For 9 germanium vacancies, the table gives the maximum shift of a host atom and outward shift of the neighbours. These are calculated values, obtained with PBE in GPAW 26.7.0.

```
crystal,crystal structure,defect,max. shift of a host atom (Å),mean outward shift of neighbours (Å)
Hf2Ge,I4/mcm,"Ge vacancy, cell of 23 atoms",0.05,-0.02
Si7Ge,P-43m,"Ge vacancy, cell of 31 atoms",0.13,-0.13
GeO2,Pa-3,"Ge vacancy, cell of 23 atoms",0.17,0.15
Si5Ge3,C2/c,"Ge vacancy (next to 1 Ge and 3 Si), cell of 31 atoms",0.23,-0.15
SiGe,P-6m2,"Ge vacancy (next to 4 Ge), cell of 31 atoms",0.43,-0.20
Si3Ge2,R3m,"Ge vacancy (site 1 of 4), cell of 39 atoms",0.46,-0.22
Si3Ge5,Cm,"Ge vacancy (site 10 of 10), cell of 31 atoms",0.47,-0.15
Si3Ge,P3m1,"Ge vacancy (next to 1 Ge and 3 Si), cell of 35 atoms",0.55,-0.44
SiGe4,R-3m,"Ge vacancy (site 1 of 4), cell of 29 atoms",2.21,-0.61
```

The maximum shift of a host atom is largest for the Ge vacancy in SiGe4, with 2.21 Å, and smallest for the Ge vacancy in Hf2Ge, with 0.05 Å. As a rule, the outward shift of the neighbours is smaller where the maximum shift of a host atom is larger, with some exceptions. The trend does not hold for the Ge vacancy in Si3Ge5 and the Ge vacancy in SiGe. With 0.47 Å against 0.43 Å, the Ge vacancy in Si3Ge5 has the larger maximum shift of a host atom, and still its outward shift of the neighbours, at −0.15 Å, is larger than that of the Ge vacancy in SiGe, at −0.20 Å.